# Computed ionisation energy and band gap across films that contain aluminium

Calculated with PBE in VASP 6.6.1, the ionisation energy and band gap of 8 films that contain aluminium are collected in the table below.

| crystal | crystal structure | film | ionisation energy (eV) | band gap (eV) |
|---|---|---|---|---|
| AlGa3S6(010) | Cm | 3.7 Å | 5.6 | 1.358 |
| Al3AsP2(100) | Imm2 | 11.8 Å | 5.6 | 1.181 |
| Al2Ga3As3P2(11-20) | R3m | 8.0 Å | 5.2 | 1.147 |
| AlGa2SbAs2(11-20) | P3m1 | 8.3 Å | 4.9 | 0.926 |
| Al3In2N5(11-20) | – | 8 Å, In at the surface | 4.9 | 0.912 |
| AlInSbAs(11-20) | P3m1 | 10.9 Å | 5.0 | 0.817 |
| AlGaInP3(010) | Cm | 6.0 Å | 5.5 | 0.671 |
| Al2Ga2Sb3As(11-20) | R3m | 10.8 Å | 4.8 | 0.620 |

As a general tendency, a larger band gap goes with a higher ionisation energy in this table. Compare AlGa2SbAs2(11-20) with AlGaInP3(010). The band gap of AlGa2SbAs2(11-20) is larger (0.926 eV against 0.671 eV), yet its ionisation energy (4.9 eV) is lower than that of AlGaInP3(010) (5.5 eV). Mean ionisation energy: 4.9 eV for the 3 crystals that contain antimony, 5.4 eV for all others.